Calculations with PBE+U in VASP provide the lattice parameter a, net spin moment per atom and band gap on the k-point mesh of the 20 crystals of space group P1 that contain fluorine shown in the table below. Gaps under 0.1 eV are given as zero.

```
crystal      a (Å)  net moment per atom (μB)  gap on the k-point mesh (eV)
K3Mn2F9       6.03                     0.571                          1.93
Al2FeO4F      6.55                     0.208                          2.26
Li6V2MnF18    4.69                     0.111                          1.64
FeCo2F9       5.21                     0.000                          2.17
NaLi3V2F12    5.11                     0.111                          2.07
Cs4CaCo3F12   6.35                     0.150                          3.40
Ca2V2O6F      7.04                     0.000                          1.42
Na6V2PtF18    5.20                     0.074                          2.09
FeB2O4F       6.18                     0.208                          1.89
Na6V2MnF18    4.72                     0.185                          1.92
NaNiAg2F6     5.63                     0.300                          0.00
Na4VF7        6.66                     0.167                          2.69
RbBe3FeF9     6.81                     0.286                          4.32
Rb4CdCo3F12   6.15                     0.450                          3.18
VCrOF5        5.22                     0.167                          2.41
Li2MnAg3F8    5.97                     0.286                          0.92
Co3Bi4O6F6    7.17                     0.158                          2.49
RbCrF5        5.65                     0.000                          1.81
RbZn3CoF9     7.31                     0.214                          2.70
V2Mn2O3F9     5.24                     0.562                          0.89
```

Of the crystals in the table, 5 contain manganese. Their mean net spin moment per atom is 0.343 μB, while that of the remaining crystals is 0.166 μB. No clear relation between the net spin moment per atom and the lattice parameter a is evident in this table.